For each of 7 crystals that contain lithium, the table gives maximum zone-centre phonon frequency without LO shift and elastic constant C12. These are PBE+D3 results obtained with CP2K.

```
crystal     structure  max. phonon at Γ, no LO shift (cm⁻¹)  C12 (GPa)
LiAgH2           R-3m                                1673.4         19
CaLi4Se2I2     P4/mmm                                 449.4         22
Li4PbSe2I2     P4/mmm                                 430.6         22
SrLi4Se2I2     P4/mmm                                 419.8         21
BaLi4Se2I2     P4/mmm                                 373.9         22
LiIn2AgSe4        I-4                                 354.2         37
LiSbS2           R-3m                                 294.2         30
```

Crystals with a higher maximum zone-centre phonon frequency without LO shift mostly have a lower elastic constant C12. One exception: CaLi4Se2I2, with maximum zone-centre phonon frequency without LO shift 449.4 cm⁻¹, has an elastic constant C12 of 22 GPa, while SrLi4Se2I2, with maximum zone-centre phonon frequency without LO shift 419.8 cm⁻¹, has 21 GPa. So CaLi4Se2I2 has the higher maximum zone-centre phonon frequency without LO shift but its elastic constant C12 is higher.

Of the crystals listed, 4 contain iodine. Their mean elastic constant C12 is 22 GPa, against 29 GPa for the others. Elastic constant C12 ranges from 19 GPa for LiAgH2 to 37 GPa for LiIn2AgSe4. Elastic constant C12 shows no steady trend down the group in the series CaLi4Se2I2 22 GPa, SrLi4Se2I2 21 GPa, BaLi4Se2I2 22 GPa.

Some of these crystals exist only on paper. The calculations do not show whether each can be made.